Comparing volume per atom and net spin moment per atom among crystals that contain aluminium

For 15 crystals that contain aluminium, we collect here the volume per atom and net spin moment per atom as calculated with PBE+U using VASP. The mean atomic mass is not a calculated result but follows directly from the chemical formula.

| crystal | volume per atom (Å³) | mean atomic mass (u) | net moment per atom (μB) |
|---|---|---|---|
| GdAl9Co2 (P6/mmm) | 17.1 | 43.16 | 0.627 |
| Eu10Zn3AlRu6 (R3) | 25.2 | 117.46 | 3.492 |
| Lu3VAl5O14 (P321) | 11.2 | 40.64 | 0.043 |
| SrMn4AlO7 (Cmc2_1) | 13.4 | 34.33 | 0.077 |
| Gd2Al6Au2Si3 (I4mm) | 18.8 | 73.43 | 1.124 |
| Eu5Al3Ga2Sn (P-6m2) | 27.3 | 99.90 | 0.000 |
| Eu2AlPd2 (Fdd2) | 24.2 | 108.75 | 2.868 |
| EuAl2Bi2O7 (R32) | 17.3 | 61.32 | 0.583 |
| GdAl9Ni (P6_3/mmc) | 17.6 | 41.71 | 0.682 |
| Mn4ZnAlO8 (F-43m) | 11.2 | 31.44 | 1.214 |
| Gd2MgAl3 (P6_3/mmc) | 22.0 | 69.96 | 2.557 |
| Gd2Mg2Al (Fdd2) | 26.4 | 78.02 | 3.241 |
| MgAl2Fe2O6 (Pnnm) | 11.7 | 26.00 | 0.000 |
| LiAlNi3O5 (C2/m) | 8.9 | 29.00 | 0.000 |
| Ca2EuAl3Si3 (P6_3/mmc) | 22.8 | 44.15 | 0.797 |

Broadly, crystals with a larger volume per atom also tend to have a higher mean atomic mass. Eu5Al3Ga2Sn does not fit this tendency: its volume per atom is larger than that of Eu10Zn3AlRu6 (27.3 Å³ against 25.2 Å³), yet its mean atomic mass is lower (99.90 u against 117.46 u). Likewise, the volume per atom of Gd2Mg2Al (26.4 Å³) is larger than that of Eu2AlPd2 (24.2 Å³), even though the mean atomic mass of Gd2Mg2Al is lower: 78.02 u against 108.75 u. Taken as a group, the 6 crystals that contain oxygen show a mean volume per atom of 12.3 Å³. For the remaining crystals the mean is 22.4 Å³. Of all entries, Eu5Al3Ga2Sn shows the largest volume per atom, 27.3 Å³, and LiAlNi3O5 the smallest, 8.9 Å³.

It is worth keeping in mind that such calculations say nothing about whether every one of these crystals can be made. Some are known only on paper.